The table below lists 6 crystals of space group I4/mcm that contain thallium with their maximum zone-centre phonon frequency without LO shift and lattice parameter c, all calculated with PBEsol in the unnamed code.

```
crystal  max. phonon at Γ, no LO shift (cm⁻¹)  c (Å)
InTlTe2                                   182   7.13
Th2Tl                                     136   6.07
ScTlTe2                                   266   7.31
InTlS2                                    330   6.63
LuTlTe2                                   158   7.55
YTlTe2                                    184   7.78
```

The lattice parameter c does not follow the maximum zone-centre phonon frequency without LO shift in any clear way across these crystals. Th2Tl sits at the low end with a lattice parameter c of 6.07 Å, and YTlTe2 at the high end with 7.78 Å.